## Results for crystals of three elements: volume per atom, bulk modulus, Young's modulus and maximum zone-centre phonon frequency without LO shift

Listed below are the volume per atom, bulk modulus, Young's modulus and maximum zone-centre phonon frequency without LO shift of 12 crystals of three elements. The numbers come from calculations with SevenNet-l3i5 as the method and SevenNet as the code.

| crystal | volume per atom (Å³) | bulk modulus (GPa) | Young's modulus (GPa) | max. phonon at Γ, no LO shift (cm⁻¹) |
|---|---|---|---|---|
| Hg2SeS (P6_3mc) | 28.97 | 45.5 | 35 | 236.0 |
| In5As2P3 (R3m) | 27.68 | 53.3 | 71 | 329.1 |
| TaNb3Se8 (P2/m) | 22.48 | 74.0 | 108 | 257.5 |
| LiAu7O4 (C2/m) | 16.71 | 81.2 | 19 | 652.3 |
| AlCuAg2 (Pmm2) | 15.70 | 102.2 | 57 | 222.5 |
| Pd4GePb (P-6m2) | 16.95 | 134.7 | 37 | 192.0 |
| Zr3SiC4 (P-43m) | 15.31 | 139.1 | 104 | 734.2 |
| Co3IrSi8 (Cmmm) | 13.42 | 166.3 | 73 | 379.6 |
| AlB5P6 (Cm) | 12.67 | 166.3 | 218 | 748.1 |
| NbCo2Rh (P4/mmm) | 13.15 | 206.9 | 152 | 226.2 |
| ZrWN2 (P-6) | 11.95 | 265.6 | 127 | 663.4 |
| Ta3NbIr4 (I4/mmm) | 16.18 | 274.5 | 170 | 168.6 |

The volume per atom spans from 11.95 Å³ for ZrWN2 to 28.97 Å³ for Hg2SeS. The bulk modulus and the volume per atom move mostly in opposite directions: a higher bulk modulus usually goes with a smaller volume per atom. Ta3NbIr4 and AlB5P6 go against this tendency: Ta3NbIr4 has the higher bulk modulus (274.5 GPa against 166.3 GPa), yet its volume per atom is larger, 16.18 Å³ against 12.67 Å³.